## Point defects in crystals that contain indium: defect formation energy, outward shift of the neighbours and maximum shift of a host atom

We calculated the defect formation energy, outward shift of the neighbours and maximum shift of a host atom of 19 point defects in crystals that contain indium with MACE-MPA-0, using MACE. The results are summarized in the table.

| crystal | crystal structure | defect | defect formation energy (eV) | mean outward shift of neighbours (Å) | max. shift of a host atom (Å) |
|---|---|---|---|---|---|
| Mg2In3Ag3 | P-6m2 | Ag-on-Mg antisite (site 2 of 2), cell of 24 atoms | 0.4 | -0.01 | 0.06 |
| In4AsP3 | Amm2 | P-on-As antisite, cell of 32 atoms | 0.0 | -0.07 | 0.07 |
| In3Bi2Sb | P3m1 | Bi-on-Sb antisite, cell of 24 atoms | 0.3 | 0.05 | 0.08 |
| YSc2In2N5 | R3m | Y-on-Sc antisite (site 2 of 2), cell of 30 atoms | 0.6 | 0.07 | 0.08 |
| GaInAsP | Pmm2 | P-on-As antisite, cell of 32 atoms | -0.1 | -0.07 | 0.09 |
| YIn2N3 | P-3m1 | N vacancy (next to 3 In and 3 Y), cell of 23 atoms | 2.0 | 0.02 | 0.09 |
| Ga2InP3 | I-4m2 | Ga vacancy, cell of 29 atoms | 2.7 | -0.11 | 0.11 |
| GaIn2As2P | Cm | In-on-Ga antisite (next to 3 As and 1 P), cell of 24 atoms | 0.2 | 0.12 | 0.13 |
| AlGaIn2As4 | P3m1 | In-on-Ga antisite, cell of 32 atoms | 0.2 | 0.11 | 0.16 |
| InP | zinc blende | In vacancy, cell of 31 atoms | 2.7 | -0.18 | 0.18 |
| GaInS2 | – | Ga-on-In antisite, sheet, cell of 36 atoms | -0.4 | -0.16 | 0.19 |
| In2O3 | Pbca | In vacancy (site 1 of 2), cell of 39 atoms | 3.1 | 0.19 | 0.25 |
| In2Si2O7 | C2/m | O vacancy (site 2 of 3), cell of 32 atoms | 5.5 | -0.33 | 0.34 |
| In3AsPN | P3m1 | N-on-P antisite (site 2 of 2), cell of 36 atoms | 0.9 | -0.31 | 0.34 |
| In2AsP | Cm | In vacancy (site 5 of 6), cell of 23 atoms | 2.6 | -0.24 | 0.36 |
| InTe | – | Te vacancy, sheet, cell of 35 atoms | 2.0 | -0.39 | 0.46 |
| GaIn2P3 | P3m1 | P vacancy (site 6 of 6), cell of 35 atoms | 2.6 | -0.13 | 0.60 |
| Ga3In3As5P | Pmm2 | As vacancy (site 2 of 3), cell of 23 atoms | 2.2 | -0.38 | 0.65 |
| In2Ag4SnSb | Pmm2 | Sn vacancy, cell of 31 atoms | 0.1 | -0.28 | 0.94 |

On the whole, the outward shift of the neighbours and the maximum shift of a host atom move in opposite directions: a larger outward shift of the neighbours mostly goes with a smaller maximum shift of a host atom. The trend does not hold for the In vacancy in In2O3 and the P-on-As antisite in In4AsP3. Although the In vacancy in In2O3 has a larger outward shift of the neighbours (0.19 Å versus -0.07 Å), its maximum shift of a host atom is larger, at 0.25 Å compared with 0.07 Å. The largest maximum shift of a host atom in the table belongs to the Sn vacancy in In2Ag4SnSb, at 0.94 Å, and the smallest to the Ag-on-Mg antisite in Mg2In3Ag3, at 0.06 Å. The defects here carry no charge, and the energies assume exchange of atoms with the pure elements.